**Results for crystals of space group C2: minimum direct gap, volume per atom and density**

Listed below are the minimum direct gap, volume per atom and density of 17 crystals of space group C2, as calculated with PBEsol using VASP. The mean atomic mass is given for reference and is derived from the chemical formula alone.

| crystal | mean atomic mass (u) | minimum direct gap (eV) | volume per atom (Å³) | density (g/cm³) |
|---|---|---|---|---|
| SiCO4 | 17.35 | 4.8 | 13.5 | 2.138 |
| BPO4 | 17.63 | 3.8 | 10.4 | 2.808 |
| Si3SnO8 | 27.58 | 3.5 | 15.6 | 2.929 |
| GeO2 | 34.88 | 3.7 | 19.5 | 2.963 |
| Mg6TeSe3S2 | 47.87 | 2.3 | 25.9 | 3.069 |
| HfSiGe2O8 | 39.99 | 4.3 | 17.0 | 3.914 |
| Ge2CO6 | 28.14 | 3.8 | 11.1 | 4.195 |
| NaV2BiO7 | 40.53 | 2.3 | 15.0 | 4.486 |
| Sc6AlGaN8 | 29.91 | 0.5 | 10.7 | 4.656 |
| LiV2BiO7 | 39.07 | 2.4 | 13.7 | 4.730 |
| Ga2Cu2TeS3 | 61.29 | 0.6 | 20.2 | 5.041 |
| CdAg2SiSe2S2 | 72.29 | 0.7 | 23.1 | 5.187 |
| Li2TaNbO6 | 38.37 | 3.8 | 11.9 | 5.349 |
| MgHgAs2O7 | 44.25 | 1.7 | 12.8 | 5.723 |
| In5CuTe8 | 118.46 | 0.1 | 33.3 | 5.911 |
| ZrHf2Si2GeN8 | 49.22 | 1.8 | 11.9 | 6.872 |
| HfW2O6 | 71.35 | 0.6 | 13.7 | 8.619 |

- Where the minimum direct gap is larger, the mean atomic mass is mostly lower.
- An exception to this trend is Mg6TeSe3S2: its minimum direct gap is larger than that of Sc6AlGaN8 (2.3 eV vs 0.5 eV), yet its mean atomic mass is higher (47.87 u vs 29.91 u).
- A further exception is found for HfSiGe2O8 and Si3SnO8: HfSiGe2O8 has the larger minimum direct gap of the two (4.3 eV against 3.5 eV), yet its mean atomic mass (39.99 u) is higher than that of Si3SnO8 (27.58 u).